Formation energy and maximum atomic spin moment across crystals that contain manganese

For 16 crystals that contain manganese, the table gives formation energy and maximum atomic spin moment. Everything in it was computed with PBEsol in VASP.

```
crystal,formation energy (eV/atom),max. spin moment of an atom (μB)
SrMn3O4 (P4/mmm),-1.6935,3.2
Ti2MnCuO6 (R3),-2.3100,3.4
MnCoSeS (R3m),-0.2713,3.6
MnBe2Co (Heusler),-0.2377,2.6
MnAuSb (P4/nmm),0.1001,3.4
KLiMnS2 (I-4m2),-1.0092,4.2
BaMnAu2 (P4/mmm),-0.1396,4.0
NaMnF4 (Cmmm),-2.5437,3.7
MnCrIr6Si8 (R3),-0.5511,1.6
MnIrGe2 (P6/mmm),-0.0848,1.9
Mn2Fe3Ni3Pd2 (P4mm),0.0193,3.5
MnZn2S3 (I-4m2),-0.7187,4.0
LuScMn2O6 (P-3m1),-2.7126,3.5
MnNi2Pt (Cmmm),-0.1021,3.5
Mn3TeSe2 (P3m1),-0.0202,4.0
Mn6ZnAgCN (P4mm),-0.0943,3.1
```

- As far as this table goes, the maximum atomic spin moment doesn't follow the formation energy in any consistent way.
- The largest maximum atomic spin moment here belongs to KLiMnS2, at 4.2 μB. The smallest maximum atomic spin moment belongs to MnCrIr6Si8, at 1.6 μB.
- The 3 crystals that contain sulfur have a mean maximum atomic spin moment of 3.9 μB. The rest come to 3.2 μB.